Band gaps of crystals that contain tellurium

Using Quantum ESPRESSO 7.5 with revPBE, I obtained band gaps for 12 crystals that contain tellurium. These are listed in the table. I took the crystal structures from a previous relaxation with PBE. I derived the mean atomic mass from each formula. It is not a calculated result.

| crystal | mean atomic mass (u) | band gap (eV) |
|---|---|---|
| WTeO6 (P4mm) | 50.9 | 0.372 |
| Mg4Te3Se (P3m1) | 69.9 | 2.096 |
| Y2TeS2 (I4_1md) | 73.9 | 1.895 |
| Zn3Cd3Te2Se2S2 (Pm) | 84.2 | 0.602 |
| Zn2TeSe (P3m1) | 84.3 | 0.550 |
| CuHgTeS (P-4m2) | 105.9 | 0.000 |
| ZnHgTeS (P-4m2) | 106.4 | 0.000 |
| Cd4Te3Se (P-43m) | 113.9 | 0.586 |
| CdHgTeS (P-4m2) | 118.2 | 0.000 |
| CdTe (zinc blende) | 120.0 | 0.678 |
| SnPbTeS (R3m) | 121.4 | 0.300 |
| Cd2Pb8Te5S5 (Cm) | 134.0 | 0.870 |

The 3 crystals that contain mercury have a mean band gap of 0.000 eV. The others have a mean of 0.883 eV. No clear connection between the band gap and the mean atomic mass shows up in these results.

I keep in mind that revPBE usually gives band gaps smaller than those measured.